### Calculated minimum direct gaps for crystals that contain lithium

Below are 17 crystals that contain lithium. Their minimum direct gaps come from calculations with r2SCAN, run in VASP. The atomic positions and cell shapes had already been relaxed with PBEsol. The present calculations start from those structures. The mean atomic mass follows from the formula alone. No calculation of the crystal is needed for it.

| crystal | structure | mean atomic mass (u) | minimum direct gap (eV) |
|---|---|---|---|
| LiGePO4 | I-4 | 24.93 | 3.294 |
| Li5TaO5 | C2/m | 26.88 | 4.371 |
| Li2ScRhO4 | P-3m1 | 28.22 | 1.752 |
| LiNbO3 | cubic perovskite | 29.57 | 2.796 |
| LiNbO2 | P6_3/mmc | 32.96 | 1.818 |
| Li3TaO4 | I4/mmm | 33.22 | 2.130 |
| LiCuS2 | Pnnm | 33.65 | 1.057 |
| Li2Sn2O5 | Ccc2 | 36.81 | 2.474 |
| CaLi2PbO4 | I-42m | 40.64 | 2.186 |
| Li2TaVS6 | R3 | 43.81 | 0.584 |
| LiMnAs | P4/nmm | 45.60 | 0.909 |
| LiTaO3 | Cmcm | 47.18 | 4.275 |
| LiTaO3 | R-3c | 47.18 | 3.850 |
| NaLiTa2O6 | R3 | 48.78 | 3.843 |
| Li2IrReO6 | R3 | 48.83 | 0.595 |
| NaLiAl2Se4 | C222_1 | 49.97 | 3.228 |
| LiIn2AgSe4 | I-4 | 82.54 | 1.273 |

The minimum direct gap is largest for Li5TaO5 (4.371 eV) and smallest for Li2TaVS6 (0.584 eV). The mean atomic mass and the minimum direct gap show no clear relation in this table. Although NaLiTa2O6 and Li2IrReO6 agree closely in mean atomic mass (48.78 u against 48.83 u), they differ clearly in minimum direct gap. The values are 3.843 eV and 0.595 eV.